Calculated net spin moment per atom and band gap for crystals of the CdI2 type

For 6 crystals of the CdI2 type, the net spin moment per atom and band gap were calculated at the r2SCAN+rVV10 level using the unnamed plane-wave code. The results are collected in the following table. These calculations start from structures relaxed with rVV10. The mean atomic mass follows from the formula alone and is not computed.

| crystal | net moment per atom (μB) | mean atomic mass (u) | band gap (eV) |
|---|---|---|---|
| CrS2 | 0.716 | 39 | 0.000 |
| VS2 | 0.324 | 38 | 0.000 |
| TiCl2 | 0.661 | 40 | 0.000 |
| CoCl2 | 1.000 | 43 | 1.549 |
| VCl2 | 1.000 | 41 | 2.314 |
| MnCl2 | 1.667 | 42 | 2.871 |

Of all entries, MnCl2 has the largest net spin moment per atom (1.667 μB) and VS2 the smallest (0.324 μB). A larger band gap mostly goes with a larger net spin moment per atom in this table.